### Crystals that contain sodium and their effective electron mass and band gap

This table holds calculated values for 16 crystals that contain sodium. It gives their effective electron mass and band gap. PBEsol in VASP 6.6.1 was used. The band gaps here use PBEsol. They are usually smaller than measured values.

| crystal | structure | electron mass (mₑ) | band gap (eV) |
|---|---|---|---|
| Na6HS2Cl | C2 | 0.48 | 2.554 |
| Na4AgBr2F3 | Immm | 0.51 | 1.548 |
| CsNaPb2Br6 | P4/mmm | 0.21 | 1.472 |
| Na4ZnCdS4 | I222 | 0.24 | 2.004 |
| NaO3F | P2_13 | 4.53 | 2.691 |
| Na2Pd3Se4 | Fddd | 0.40 | 0.391 |
| Na4H3Cl | Pm-3m | 0.48 | 3.231 |
| NaLaZn4P4 | P2/m | 0.27 | 0.414 |
| Na6BiSbO8 | P2 | 0.42 | 1.341 |
| K4NaCuSb2 | R-3m | 0.17 | 0.462 |
| NaBiO3 | R-3 | 0.35 | 1.230 |
| NaIn2AgSe4 | Pc | 0.07 | 0.371 |
| K3NaMg4Sb4 | I4mm | 0.15 | 1.170 |
| NaHfCu3Se4 | P-43m | 0.26 | 1.238 |
| Na2Mg2SbAs | Pmma | 0.14 | 1.000 |
| KNa3O2 | Pn-3m | 0.33 | 1.514 |

The band gap and the effective electron mass tend to rise together. A larger band gap mostly goes with a larger effective electron mass. One exception is CsNaPb2Br6. It has a larger band gap than Na2Pd3Se4 (1.472 eV against 0.391 eV), but a smaller effective electron mass (0.21 mₑ against 0.40 mₑ). Na4ZnCdS4 and Na6BiSbO8 are another exception. Na4ZnCdS4 has the larger band gap (2.004 eV against 1.341 eV), but its effective electron mass is smaller: 0.24 mₑ against 0.42 mₑ. The largest value of the band gap is 3.231 eV, for Na4H3Cl. The smallest is 0.371 eV, for NaIn2AgSe4.